### Maximum atomic spin moment and density of states near the Fermi level of point defects in crystals that contain silicon

The table below gives the maximum atomic spin moment and density of states near the Fermi level for 7 point defects in crystals that contain silicon. All numbers come from r2SCAN calculations run in the unnamed plane-wave code.

\begin{tabular}{lrrrr}
\hline
crystal & crystal structure & defect & max. spin moment of an atom (μB) & DOS within 0.4 eV of the Fermi level (states/eV per atom) \\
\hline
CaMn2Si4O12 & C2 & O vacancy (site 2 of 6), cell of 37 atoms & 3.3 & 0.016 \\
FeCo2Si & Heusler & Ni-doped, cell of 32 atoms & 3.1 & 0.343 \\
TiNbSi4 & F222 & Mn-doped, cell of 36 atoms & 2.8 & 0.284 \\
CoSi2 & fluorite & Co-on-Si antisite, cell of 48 atoms & 1.8 & 0.370 \\
Co2Ni2SiGe & Pm & 25\% Pt & 1.4 & 0.481 \\
CoSi & CsCl type & Cu-doped, cell of 32 atoms & 1.0 & 0.469 \\
CuRh2Si & Heusler & Ni-doped, cell of 32 atoms & 1.0 & 0.447 \\
\hline
\end{tabular}

Crystals with a larger maximum atomic spin moment tend to have a lower density of states near the Fermi level. This is a general trend and not a strict rule. Comparing Co2Ni2SiGe with 25% Pt and Ni-doped CuRh2Si shows an exception. The maximum atomic spin moment is larger for Co2Ni2SiGe with 25% Pt (1.4 μB) than for Ni-doped CuRh2Si (1.0 μB). The density of states near the Fermi level, however, is higher for Co2Ni2SiGe with 25% Pt (0.481 states/eV per atom) than for Ni-doped CuRh2Si (0.447 states/eV per atom).